This page collects 13 crystals that contain iron together with their maximum zone-centre phonon frequency without LO shift, formation energy, density and minimum optical phonon frequency, which we calculated with SevenNet-l3i5 using SevenNet.

<table>
<tr><th>crystal</th><th>structure</th><th>max. phonon at Γ, no LO shift (cm⁻¹)</th><th>formation energy (eV/atom)</th><th>density (g/cm³)</th><th>min. optical phonon at Γ (cm⁻¹)</th></tr>
<tr><td>FeCoNi</td><td>I4mm</td><td>289</td><td>-0.07</td><td>8.80</td><td>224</td></tr>
<tr><td>Ti2MnFe</td><td>P4/mmm</td><td>324</td><td>-0.47</td><td>6.55</td><td>186</td></tr>
<tr><td>MnCr4FeB4</td><td>P4/m</td><td>636</td><td>-0.48</td><td>6.73</td><td>175</td></tr>
<tr><td>FeRuS4</td><td>P2/m</td><td>433</td><td>-0.48</td><td>5.45</td><td>134</td></tr>
<tr><td>FePd3</td><td>Cu3Au type</td><td>214</td><td>-0.13</td><td>10.52</td><td>117</td></tr>
<tr><td>FeNi3B3</td><td>Cc</td><td>695</td><td>-0.28</td><td>7.28</td><td>90</td></tr>
<tr><td>Ta6FeNi</td><td>Pm-3</td><td>226</td><td>-0.03</td><td>14.84</td><td>85</td></tr>
<tr><td>VFeRu2</td><td>Heusler</td><td>149</td><td>-0.13</td><td>9.47</td><td>79</td></tr>
<tr><td>Fe3NiSb4</td><td>P2/m</td><td>233</td><td>-0.08</td><td>8.65</td><td>40</td></tr>
<tr><td>TaFe2W</td><td>Heusler</td><td>134</td><td>-0.16</td><td>14.13</td><td>36</td></tr>
<tr><td>Ga2FeAu</td><td>P4/mmm</td><td>240</td><td>-0.08</td><td>11.33</td><td>-46</td></tr>
<tr><td>FeCoTe2</td><td>Imm2</td><td>227</td><td>-0.02</td><td>8.83</td><td>-51</td></tr>
<tr><td>Fe3Se2S</td><td>P-3m1</td><td>260</td><td>-0.14</td><td>6.93</td><td>-62</td></tr>
</table>

As a rule of thumb for this table, a higher density goes along with a higher formation energy, though not in every case. The tendency does not hold for TaFe2W and FeCoNi. Although the density of TaFe2W is higher (14.13 g/cm³ against 8.80 g/cm³), its formation energy is lower than that of FeCoNi (-0.16 eV/atom against -0.07 eV/atom). A negative number in the frequency column stands for an imaginary phonon frequency, so a structure that shows one is not stable in this form.